# Calculated Poisson's ratio and maximum zone-centre phonon frequency without LO shift for crystals that contain indium

Here we collect 7 crystals that contain indium. For each, the Poisson's ratio and maximum zone-centre phonon frequency without LO shift were calculated with GFN1-xTB, using tblite.

| crystal | structure | Poisson's ratio | max. phonon at Γ, no LO shift (cm⁻¹) |
|---|---|---|---|
| Al2InAs2P | I-4m2 | 0.38 | 395.73 |
| In4As3P | Pmm2 | 0.38 | 326.57 |
| In8As5P3 | P2 | 0.36 | 336.27 |
| Al4In3As3P4 | R3m | 0.35 | 417.30 |
| Ga2InAs3 | P3m1 | 0.32 | 245.90 |
| AlInP2 | R3m | 0.31 | 373.06 |
| AlGa2In3P6 | Cm | 0.30 | 387.34 |

For this set of crystals, the Poisson's ratio and the maximum zone-centre phonon frequency without LO shift vary without any clear link between them.